## Crystals of space group Pnma: calculated mean nearest-neighbour distance and band gap

Below are 11 crystals of space group Pnma with their mean nearest-neighbour distance and band gap, as calculated using ABINIT with PBE.

| crystal | mean nearest-neighbour distance (Å) | band gap (eV) |
|---|---|---|
| BaI2 | 3.54 | 3.527 |
| IrSi | 2.42 | 0.000 |
| ZrPtSi | 2.59 | 0.000 |
| TiSi | 2.49 | 0.000 |
| PtSi | 2.44 | 0.000 |
| BaSi2 | 2.75 | 0.780 |
| BaH2 | 2.67 | 2.844 |
| CaMgSi | 2.86 | 0.000 |
| MgH2 | 2.00 | 1.916 |
| TiO2 | 1.84 | 2.979 |
| Na2S | 2.81 | 2.090 |

CaMgSi and Na2S have nearly the same mean nearest-neighbour distance (2.86 Å and 2.81 Å) but clearly different band gaps (0.000 eV and 2.090 eV). There is no evident trend linking band gap to mean nearest-neighbour distance in the data below. For the 6 entries that contain silicon, the mean band gap comes to 0.130 eV. For the rest it is 2.671 eV.